**Crystals that contain hafnium: band gaps**

Listed here are band gaps for 9 crystals that contain hafnium. They were obtained from calculations with Elk at the PBEsol level. The crystal structures had been relaxed with PBE before these calculations. The mean atomic mass is not a calculated quantity. It follows directly from the chemical formula.

```
crystal             band gap (eV)  mean atomic mass (u)
HfV2 (cubic Laves)          0.000                    93
ZrHfO4 (Pmmn)               4.123                    56
HfTaC2 (P4/mmm)             0.000                    96
HfTiMoN3 (P3m1)             0.000                    61
HfTeO4 (Cmmm)               1.324                    62
HfSiC2 (P6_3mc)             0.978                    58
ZrHfSe4 (Pmmn)              0.200                    98
HfN (NiAs type)             0.000                    96
Sr2ZrHfO6 (P4/mmm)          3.361                    54
```

Crystals with a higher mean atomic mass tend to have a smaller band gap, though not in every case. The tendency does not hold for ZrHfSe4 compared with HfV2. With a higher mean atomic mass (98 u, against 93 u for HfV2), ZrHfSe4 has a larger band gap, 0.200 eV against 0.000 eV. The 3 crystals that contain oxygen have a mean band gap of 2.936 eV. For the others the mean is 0.196 eV.